The table lists the mean nearest-neighbour distance and density of 17 crystals of space group I4/mmm, calculated with vdW-DF-C09 in SIESTA.

```
crystal,mean nearest-neighbour distance (Å),density (g/cm³)
Sn5Te4S,3.054,6.2
Li2Mg,2.933,1.0
Na2La2SbCl5,2.871,3.2
Cd5Te4S,2.854,7.0
Ti2Cd,2.806,6.5
Hf2Cu,2.803,12.9
HfAl3,2.780,6.3
CdSn4S5,2.743,5.2
TaAl3,2.719,6.9
TiAl3,2.712,3.4
Al2Mo,2.685,5.4
Al2Cu,2.629,4.5
Pt2Si,2.479,14.9
SrCo2P2,2.392,5.6
Ba2PbO4,2.281,7.2
Ag2BC2,1.793,6.8
Sc2BC2,1.789,3.6
```

In this table the mean nearest-neighbour distance and the density show no clear relation.